# Elastic constant C12 and transverse speed of sound for a set of crystals that contain molybdenum

The table below lists the elastic constant C12 and transverse speed of sound of 10 crystals that contain molybdenum, calculated with PET-OMat-S in UPET. Some of these crystals exist only on paper, and calculations like these do not tell which ones can be made.

```
crystal            C12 (GPa)  transverse speed of sound (km/s)
FeNiPtMo (P4mm)        81.66                              2.84
NiMoPb2O6 (Fm-3m)     107.42                              2.57
Ru2WMo (P4/mmm)       122.45                              2.90
ZrMoSiC (R3m)         124.01                              2.14
Cr3Ga2Mo3 (R32)       149.44                              3.34
AgMo3 (P4/mmm)        151.89                              2.34
Ti3MoSi2 (P-3m1)      157.67                              3.34
TiCoPtMo (F-43m)      175.86                              2.18
TaW2Mo (F-43m)        179.48                              2.55
AlMo2N3 (R32)         193.87                              3.87
```

Across these crystals, transverse speed of sound shows no clear dependence on elastic constant C12. For Ru2WMo and ZrMoSiC, elastic constant C12 is almost identical at 122.45 GPa and 124.01 GPa, whereas transverse speed of sound differs clearly, at 2.90 km/s and 2.14 km/s. The highest transverse speed of sound in the table belongs to AlMo2N3 (3.87 km/s), the lowest to ZrMoSiC (2.14 km/s).